I ran PBEsol calculations in SIESTA 5.4.2 for 7 sheets that contain oxygen, and the table gives the resulting band gap and mean nearest-neighbour distance.

| crystal | band gap (eV) | mean nearest-neighbour distance (Å) |
|---|---|---|
| PbO | 2.5 | 2.347 |
| Cd2SbPO6 | 0.5 | 1.876 |
| CdO | 0.0 | 2.207 |
| ReWO6 | 0.0 | 1.808 |
| SnPbO2 | 2.5 | 2.234 |
| CrWO6 | 0.0 | 1.751 |
| MgGe2SnO4 | 2.4 | 2.051 |

As a rule, though not without exceptions, a larger band gap goes together with a larger mean nearest-neighbour distance in this table. An exception is Cd2SbPO6: its band gap (0.5 eV) is larger than that of CdO (0.0 eV), yet its mean nearest-neighbour distance (1.876 Å) is smaller than that of CdO (2.207 Å). The mean nearest-neighbour distance ranges from 1.751 Å for CrWO6 to 2.347 Å for PbO.